# Results of a calculation of density and mean nearest-neighbour distance for crystals of three elements

In a series of VASP 6.6.1 calculations with BEEF-vdW, the density and mean nearest-neighbour distance were determined for 13 crystals of three elements, and the table summarizes the outcome. The mean atomic mass in the table is not a result of the calculations but follows directly from the chemical formula.

<table>
<tr><th>crystal</th><th>density (g/cm³)</th><th>mean atomic mass (u)</th><th>mean nearest-neighbour distance (Å)</th></tr>
<tr><td>LuSbO4 (I4_1/a)</td><td>7.886</td><td>60.1</td><td>1.99</td></tr>
<tr><td>AlIn4N5 (R3m)</td><td>6.101</td><td>55.6</td><td>2.10</td></tr>
<tr><td>LuBiO4 (I4_1/a)</td><td>9.264</td><td>74.7</td><td>2.11</td></tr>
<tr><td>Hf4C3O (R-3m)</td><td>12.713</td><td>95.7</td><td>2.27</td></tr>
<tr><td>Ga2Fe2S5 (P-3m1)</td><td>3.794</td><td>45.7</td><td>2.35</td></tr>
<tr><td>CuInS2 (P-4m2)</td><td>4.512</td><td>60.6</td><td>2.40</td></tr>
<tr><td>Si5Ge6Pb (P3m1)</td><td>4.569</td><td>65.3</td><td>2.46</td></tr>
<tr><td>TiPtGe (half-Heusler)</td><td>9.670</td><td>105.2</td><td>2.60</td></tr>
<tr><td>W2Si3Ge (Amm2)</td><td>10.327</td><td>87.4</td><td>2.63</td></tr>
<tr><td>CdPbP2 (I-42d)</td><td>5.572</td><td>95.4</td><td>2.63</td></tr>
<tr><td>Zr6TeSe5 (P-62m)</td><td>7.074</td><td>89.1</td><td>2.77</td></tr>
<tr><td>Zr2TeSe (Amm2)</td><td>7.234</td><td>97.3</td><td>2.81</td></tr>
<tr><td>ScInTe2 (R-3m)</td><td>5.325</td><td>103.7</td><td>3.10</td></tr>
</table>

As a rule, though not without exceptions, the crystals with a higher mean atomic mass are also those with a larger mean nearest-neighbour distance. An exception to the trend appears when Hf4C3O is compared with Si5Ge6Pb. The mean atomic mass of Hf4C3O, 95.7 u, is higher than that of Si5Ge6Pb, 65.3 u, and still its mean nearest-neighbour distance is smaller, 2.27 Å against 2.46 Å. Although the mean atomic mass is almost identical for Hf4C3O (95.7 u) and Zr2TeSe (97.3 u), their mean nearest-neighbour distance differs markedly, at 2.27 Å against 2.81 Å. Within the table, ScInTe2 has the largest mean nearest-neighbour distance, at 3.10 Å, while LuSbO4 has the smallest, at 1.99 Å.